**Crystals of space group I-4m2: minimum direct gap and formation energy**

For 10 crystals of space group I-4m2, the minimum direct gap and formation energy were calculated with PW91 in SIESTA 5.4.2 and collected in the table below.

```
crystal,minimum direct gap (eV),formation energy (eV/atom)
Si9Sn,0.3,0.0619
AlIn2SbP2,0.3,-0.2633
Al3Sb2As,0.9,-0.3074
Al3Sb2P,0.9,-0.3142
Al3P2N,0.8,-0.7472
Sc5In2N7,1.7,-1.3772
Sc5Al2N7,2.1,-1.7566
LiCr4AsO8,1.1,-1.9886
LiCr4SbO8,1.3,-2.0015
LiCr4BiO8,1.4,-2.0089
```

A higher formation energy mostly went together with a smaller minimum direct gap. An exception was Sc5In2N7: its formation energy of -1.3772 eV/atom was higher than the -1.9886 eV/atom of LiCr4AsO8, yet its minimum direct gap, 1.7 eV, was larger than that of LiCr4AsO8, 1.1 eV. The formation energy ranged from -2.0089 eV/atom for LiCr4BiO8 to 0.0619 eV/atom for Si9Sn. The formation energy decreased at every step along LiCr4AsO8 -1.9886 eV/atom, LiCr4SbO8 -2.0015 eV/atom, LiCr4BiO8 -2.0089 eV/atom, in which only one element changed, moving down its group. Divided into the 3 crystals that contain oxygen and the remaining ones, the table gave mean values of formation energy of -1.9997 eV/atom and -0.6720 eV/atom.